### Mean nearest-neighbour distance and density of crystals of space group Fm-3m that contain fluorine

The table below lists the mean nearest-neighbour distance and density of 9 crystals of space group Fm-3m that contain fluorine, calculated with PET-MAD-S 1.6 in UPET 0.3.1. The mean atomic mass needs no calculation of this kind, since it follows from the formula of each crystal.

```
crystal,mean atomic mass (u),mean nearest-neighbour distance (Å),density (g/cm³)
Na2ScCuF6,27,2.195,3.2
Na2ScAuF6,40,2.259,3.9
Rb2AgBiF6,60,2.463,5.0
SbF3,45,2.438,6.7
Cs2ScInF6,54,2.342,4.4
Cs2NaAgF6,51,2.341,4.9
K2HgBiF6,60,2.489,4.7
Na2ScAgF6,31,2.241,3.2
Rb2KInF6,44,2.346,3.8
```

Crystals with a higher mean atomic mass mostly have a higher density as well. This does not hold for K2HgBiF6 and SbF3. Although K2HgBiF6 has a higher mean atomic mass, 60 u against 45 u, its density of 4.7 g/cm³ is lower than the 6.7 g/cm³ of SbF3.

The larger volume per atom of K2HgBiF6 accounts for its lower density. It is 21.3 Å³, against 11.2 Å³ for SbF3, which more than makes up for the heavier atoms of K2HgBiF6. For the 4 crystals that contain scandium, the average density is 3.7 g/cm³. For all the others it is 5.0 g/cm³.